# Maximum gap near the Fermi level, change in volume per atom, maximum atomic spin moment and distance to the site's neighbours of point defects in crystals that contain zinc

Below are maximum gap near the Fermi level, change in volume per atom, maximum atomic spin moment and distance to the site's neighbours of 8 point defects in crystals that contain zinc. All values were calculated in the unnamed plane-wave code with PBE.

```
crystal    crystal structure                      defect  max. gap near the Fermi level (eV)  change in volume (%)  max. spin moment of an atom (μB)  mean distance to neighbours (Å)
Mg2ZnO3                P-3m1   P-doped, cell of 54 atoms                                 1.1                   3.9                              0.32                           2.3550
KZnF3       cubic perovskite  Ag-doped, cell of 40 atoms                                 2.8                   2.9                              0.46                           2.2164
HfZn2SnO6                 R3  Ag-doped, cell of 40 atoms                                 1.7                   1.0                              0.36                           2.2333
ZnSb2O4             P4_2/mbc  Mn-doped, cell of 28 atoms                                 0.8                   0.9                              4.05                           2.1688
MnZn2Te3                Imm2  Bi-doped, cell of 36 atoms                                 0.7                   0.2                              4.16                           2.7483
Mg4ZnO5                 R-3m  Cu-doped, cell of 40 atoms                                 1.7                   0.0                              0.61                           2.1677
MgZn2O3               Cmc2_1  Ni-doped, cell of 24 atoms                                 0.4                  -0.3                              1.50                           1.9953
ZnAlInSe4                I-4   N-doped, cell of 35 atoms                                 1.3                  -2.5                              0.42                           2.0023
```

The largest change in volume per atom belongs to P-doped Mg2ZnO3, at 3.9 %. The smallest change in volume per atom belongs to N-doped ZnAlInSe4, at -2.5 %. Change in volume per atom and distance to the site's neighbours tend to rise together. Compared with Bi-doped MnZn2Te3, Ag-doped KZnF3 has the larger change in volume per atom (2.9 % against 0.2 %), yet its distance to the site's neighbours of 2.2164 Å is smaller than the 2.7483 Å of Bi-doped MnZn2Te3.